For this exercise I calculated the density, formation energy and lattice parameter a of 7 crystals with the cubic Laves structure with TPSS, running VASP, and collected the results in the table below.

```
crystal  density (g/cm³)  formation energy (eV/atom)   a (Å)
KZn2                4.06                      0.2164  8.2216
HfV2                9.79                      0.0353  7.2463
TiV2                5.68                      0.0998  7.0498
HfCo2              12.56                     -0.3680  6.7934
KBi2                6.92                     -0.3094  9.5727
ZrV2                6.62                      0.0507  7.2904
KPb2                6.94                     -0.1172  9.5414
```

On the whole, formation energy falls as density rises in this table, though not in every case. Among the exceptions I count HfV2 and KBi2. Here the crystal with the higher density, HfV2 (9.79 g/cm³ against 6.92 g/cm³), has the higher formation energy (0.0353 eV/atom against -0.3094 eV/atom).